For 10 crystals with the rock-salt structure, the volume per atom and density were calculated with PBE, using VASP 6.6.1, and are collected in the table below. Note on the mass column: these values follow from the formulas and are not calculated results.

```
crystal  volume per atom (Å³)  density (g/cm³)  mean atomic mass (u)
CuO                      9.56              6.9                    40
TaF                     13.84             12.0                   100
MgF                     14.71              2.4                    22
GaMo                    16.87              8.2                    83
OsTe                    20.41             12.9                   159
TaSb                    22.60             11.1                   151
GaSb                    24.37              6.5                    96
YZn                     26.01              4.9                    77
CsH                     33.57              3.3                    67
RbCu                    46.16              2.7                    75
```

Crystals with a higher density tend to have a higher mean atomic mass as well, though not without exception. Not every pair follows the tendency. CuO has the higher density (6.9 g/cm³, compared with 4.9 g/cm³ for YZn), yet its mean atomic mass is lower (40 u, compared with 77 u). For YZn the lower density follows from the space its atoms occupy. Each atom has 26.01 Å³, while in CuO each has 9.56 Å³, and this outweighs the heavier atoms of YZn. No crystal in the table has a density above that of OsTe, which is 12.9 g/cm³, and none has one below that of MgF, which is 2.4 g/cm³.